This table summarises the maximum atomic spin moment and band gap of 7 single layers that contain tellurium. The values are not measured but were calculated with LDA in CP2K 2026.2. The crystal structures had been relaxed beforehand with PBE+D3(BJ).

| crystal | max. spin moment of an atom (μB) | band gap (eV) |
|---|---|---|
| MnBi2Te4 | 4.586 | 0.671 |
| MnBiSbTe4 | 4.562 | 0.521 |
| MnInBiTe4 | 4.534 | 0.000 |
| CrSiTe3 | 3.485 | 0.458 |
| CrGeTe3 | 3.469 | 0.277 |
| Mn4TeSe3 | 1.705 | 0.000 |
| ZrVTe2Se2 | 1.629 | 0.000 |

A larger band gap is, for the most part, accompanied by a larger maximum atomic spin moment. CrGeTe3 departs from this tendency. Its band gap is larger than that of MnInBiTe4 (0.277 eV against 0.000 eV), yet its maximum atomic spin moment is smaller (3.469 μB against 4.534 μB).